# Comparing density and formation energy across crystals that contain barium

In this example we look at 10 crystals that contain barium. For each of them the table gives the density and formation energy, all calculated with PBEsol using VASP 6.6.1.

| crystal | density (g/cm³) | formation energy (eV/atom) |
|---|---|---|
| Ba2ZrO4 (I4/mmm) | 6.079 | -3.1814 |
| Ba3Ta2PbO9 (P-3m1) | 7.912 | -2.7838 |
| BaTi3Pb2O9 (Cmmm) | 7.581 | -2.6720 |
| BaW6O18 (P6mm) | 6.991 | -2.3414 |
| Ba2ZrSnSe6 (P4/mmm) | 5.509 | -1.2109 |
| Ba3P4 (Fdd2) | 4.404 | -1.0179 |
| Ba2PbSb2 (Cmc2_1) | 6.298 | -0.7725 |
| BaSn2PbS6 (P4/mmm) | 5.207 | -0.5657 |
| BaSrAl8 (P4/nmm) | 3.269 | -0.2284 |
| BaAlAuH6 (F-43m) | 5.416 | -0.1642 |

Reading down the column, we find that the formation energy is highest for BaAlAuH6, at -0.1642 eV/atom, and lowest for Ba2ZrO4, at -3.1814 eV/atom. There is a clear inverse trend between the formation energy and the density. On the whole, the crystals with a higher formation energy show a lower density.

We should not expect the rule to hold for every pair. For BaTi3Pb2O9 and Ba2ZrO4, the formation energy values are -2.6720 eV/atom and -3.1814 eV/atom, so BaTi3Pb2O9 has the higher one, but the density values are 7.581 g/cm³ and 6.079 g/cm³, and the density of BaTi3Pb2O9 is higher. Among the crystals listed, 4 contain oxygen. Their formation energy averages -2.7447 eV/atom, compared with -0.6599 eV/atom for the others.